We calculated the density of states near the Fermi level, work function and surface energy of 8 films with (010) faces with PBE in Quantum ESPRESSO 7.5. The table gives the values.

| crystal | crystal structure | film | DOS within 0.2 eV of the Fermi level (states/eV per atom) | work function (eV) | surface energy (J/m²) |
|---|---|---|---|---|---|
| NbWO4(010) | Cmmm | 14.2 Å | 0.5 | 4.93 | 1.008 |
| Al6Co(010) | Immm | 9.4 Å | 0.5 | 4.38 | 1.222 |
| Si6GeC(010) | Cm | 9.3 Å | 0.2 | 4.88 | 1.235 |
| TiTaSi2(010) | Immm | 4.5 Å | 0.6 | 3.77 | 1.267 |
| WSiGe(010) | Cmcm | 4.0 Å | 0.4 | 4.34 | 1.522 |
| TiNbAl4(010) | Amm2 | 3.9 Å | 1.0 | 4.12 | 1.921 |
| NbMo(010) | Cmmm | 9.2 Å | 0.9 | 4.46 | 2.420 |
| NbW2Mo3(010) | Amm2 | 4.5 Å | 1.2 | 4.46 | 2.807 |

Of the crystals in the table, NbW2Mo3(010) had the highest density of states near the Fermi level, at 1.2 states/eV per atom, and Si6GeC(010) the lowest density of states near the Fermi level, at 0.2 states/eV per atom. Across the table, the surface energy was generally higher for crystals whose density of states near the Fermi level was higher.

Comparing NbWO4(010) with Si6GeC(010) went against the tendency: the density of states near the Fermi level of NbWO4(010) was higher (0.5 states/eV per atom against 0.2 states/eV per atom), yet its surface energy was lower (1.008 J/m² against 1.235 J/m²). We compared the 4 crystals that contain niobium with the rest: their mean density of states near the Fermi level was 0.9 states/eV per atom, compared with 0.4 states/eV per atom for the others.